The table lists the effective electron mass, effective hole mass and band gap of 8 crystals of three elements, calculated with PBE in VASP. The calculations start from structures that had already been relaxed with PBEsol. Mean atomic masses in the table follow from the formulas and are not outputs of the calculations.

```
crystal            electron mass (mₑ)  mean atomic mass (u)  hole mass (mₑ)  band gap (eV)
Ga6PN5 (P31m)                   0.154                 43.28           0.405            1.4
SnSiO4 (C2)                     0.619                 35.13           2.259            2.6
BaGeO3 (P6_3/mmc)               0.361                 51.59           2.286            3.7
MgPbF4 (P4/mmm)                 0.909                 51.25           1.911            3.8
GeSnO4 (P2_1/m)                 0.232                 42.56           2.165            1.4
SrMgO4 (P2_1/c)                 1.192                 29.32           2.646            2.8
NaInS2 (Pna2_1)                 0.298                 50.48           0.770            2.2
HgPb2S3 (P3m1)                  0.135                118.53           0.824            0.4
```

A larger effective electron mass tends to go with a larger effective hole mass, although not in every case. Take MgPbF4 and BaGeO3. The effective electron mass of MgPbF4 is larger, 0.909 mₑ against 0.361 mₑ, but its effective hole mass, 1.911 mₑ, is smaller than that of BaGeO3, 2.286 mₑ. The 4 crystals that contain oxygen have a mean effective hole mass of 2.339 mₑ. For the others, the mean is 0.978 mₑ. The effective hole mass ranges from 0.405 mₑ for Ga6PN5 to 2.646 mₑ for SrMgO4.